Calculated minimum direct gaps for crystals that contain selenium

We calculated the minimum direct gaps of 11 crystals that contain selenium with G0W0@PBE, using VASP. The table collects the results. Before these calculations, the structures had been relaxed with LDA. The column with the mean atomic mass needs no calculation. The formula fixes it.

| crystal | structure | minimum direct gap (eV) | mean atomic mass (u) |
|---|---|---|---|
| Zn3CdSe3S | R3m | 2.178 | 72 |
| GaTlSe2 | I4/mcm | 0.806 | 108 |
| Zn2SeS | P3m1 | 2.825 | 60 |
| PbSe | rock salt | 0.486 | 143 |
| InTlSe2 | I4/mcm | 0.939 | 119 |
| Sc2SeS2 | I-4m2 | 1.651 | 47 |
| MgHgSe2 | R3m | 0.924 | 96 |
| ZnSe | wurtzite | 2.655 | 72 |
| K2SeO | P6_3mc | 3.051 | 43 |
| K2Se3 | Cmc2_1 | 1.566 | 63 |
| ZnSe | zinc blende | 2.625 | 72 |

The minimum direct gap ranges from 0.486 eV for PbSe up to 3.051 eV for K2SeO. Crystals with a higher mean atomic mass mostly have a smaller minimum direct gap. Sc2SeS2 and ZnSe (wurtzite) are one counterexample. The mean atomic mass of ZnSe (wurtzite) (72 u) is higher than that of Sc2SeS2 (47 u), but the minimum direct gap of ZnSe (wurtzite) (2.655 eV) is larger than that of Sc2SeS2 (1.651 eV). Mean minimum direct gap: 2.571 eV for the 4 crystals that contain zinc, 1.346 eV for all others.